**Summary of band gaps for crystals that contain oxygen**

For 6 crystals that contain oxygen, the band gaps were calculated in SIESTA with PBE+D3+SOC, and the table collects the results. Before these calculations, the crystal structures were relaxed with PBE. The mean atomic mass came from the formula, not from the calculations.

```
crystal           mean atomic mass (u)  band gap (eV)
SiGeO4 (Cmmm)                     27.5           2.49
Ca4P2O (I4/mmm)                   34.0           1.28
Ca4As2O (I4/mmm)                  46.6           1.22
Cd2GeSnO6 (R3)                    51.2           0.50
Ca4Sb2O (I4/mmm)                  60.0           0.81
Ca4Bi2O (I4/mmm)                  84.9           0.38
```

At the top of the range in band gap stood SiGeO4 with 2.49 eV, and at the bottom Ca4Bi2O with 0.38 eV. Crystals with a larger band gap mostly had a lower mean atomic mass. This did not hold for Ca4Sb2O and Cd2GeSnO6. Ca4Sb2O had a larger band gap (0.81 eV, against 0.50 eV for Cd2GeSnO6), and yet its mean atomic mass was higher: 60.0 u against 51.2 u. In the series Ca4P2O 1.28 eV, Ca4As2O 1.22 eV, Ca4Sb2O 0.81 eV, Ca4Bi2O 0.38 eV, where one element moved down its group, the band gap fell at each step.

Measured band gaps are usually larger than those obtained with PBE+D3+SOC.